**Net spin moment per atom and density of states near the Fermi level for a set of films with (111) faces**

Here are 14 films with (111) faces with their net spin moment per atom and density of states near the Fermi level, all calculated with PBE in Quantum ESPRESSO.

```
crystal         crystal structure                     film  net moment per atom (μB)  DOS within 0.2 eV of the Fermi level (states/eV per atom)
Cs2MoCl6(111)               Fm-3m                   12.2 Å                      0.22                                                       0.79
FeNi3(111)                      –  10 Å, Ni at the surface                      1.26                                                       0.83
GaFe3(111)             Cu3Au type                    8.4 Å                      1.82                                                       0.89
Co2Ir4P3(111)                   –  10 Å, Co at the surface                      0.24                                                       0.90
MnPt3(111)             Cu3Au type                    9.1 Å                      1.12                                                       1.01
FePd3(111)             Cu3Au type                    4.5 Å                      1.05                                                       1.03
Co3W(111)              Cu3Au type                    8.3 Å                      0.34                                                       1.05
Fe3Pt(111)                      –   9 Å, Fe at the surface                      2.22                                                       1.20
Zr2Ir3Ru3(111)                  –   9 Å, Ru at the surface                      0.01                                                       1.23
GaNi3(111)             Cu3Au type                    4.1 Å                      0.30                                                       1.31
Ni2Au3(111)                     –  12 Å, Ni at the surface                      0.28                                                       1.53
Fe2Ag(111)                      –   7 Å, Fe at the surface                      2.12                                                       1.65
Ni3Pt(111)             Cu3Au type                    8.4 Å                      0.68                                                       1.67
Ti3Ag(111)             Cu3Au type                    9.5 Å                      0.17                                                       1.68
```

The density of states near the Fermi level tells you little about the net spin moment per atom here. The two show no clear link in this table. The crystals that contain iron (5 of them) have a mean net spin moment per atom of 1.69 μB, the others one of 0.37 μB. Of all the crystals here, Fe3Pt(111) comes out with the largest net spin moment per atom (2.22 μB), while Zr2Ir3Ru3(111) has the smallest (0.01 μB).